Films that contain tungsten: mean nearest-neighbour distance and work function

For 15 films that contain tungsten I calculated the mean nearest-neighbour distance and work function with PBEsol, running the calculations in the unnamed plane-wave code. The table lists the results.

| crystal | crystal structure | film | mean nearest-neighbour distance (Å) | work function (eV) |
|---|---|---|---|---|
| AlW2(001) | Fmmm | 6.5 Å | 2.656 | 5.7 |
| TaNb2WO8(010) | Cmm2 | 3.5 Å | 1.953 | 5.2 |
| Ir3W(10-11) | P6_3/mmc | 6.4 Å | 2.608 | 5.0 |
| PdPtW(100) | Imm2 | 4.1 Å | 2.600 | 5.0 |
| WGe2(101) | I4/mmm | 12.3 Å | 2.640 | 4.8 |
| WMo2(001) | Fmmm | 6.6 Å | 2.654 | 4.8 |
| WMoN2(10-10) | P-3m1 | 4.9 Å | 2.079 | 4.7 |
| ScWO4(010) | Cmmm | 6.9 Å | 1.967 | 4.6 |
| WSi2(001) | – | 8 Å, Si at the surface | 2.547 | 4.5 |
| NiW(110) | P4/mmm | 5.6 Å | 2.547 | 4.5 |
| WMoC(001) | P2_12_12 | 12.0 Å | 2.072 | 4.4 |
| W2MoSi6(001) | C222 | 6.6 Å | 2.514 | 4.4 |
| TiWC2(11-20) | R-3m | 9.1 Å | 2.090 | 4.3 |
| Nb2W(001) | I4/mmm | 4.9 Å | 2.696 | 3.7 |
| TiW(001) | P2_1/m | 10.3 Å | 2.599 | 3.5 |

Knowing the mean nearest-neighbour distance of a crystal in this table tells little about its work function. The mean nearest-neighbour distance hardly differs between Ir3W(10-11) and TiW(001), at 2.608 Å and 2.599 Å, yet the work function is 5.0 eV for Ir3W(10-11) and 3.5 eV for TiW(001).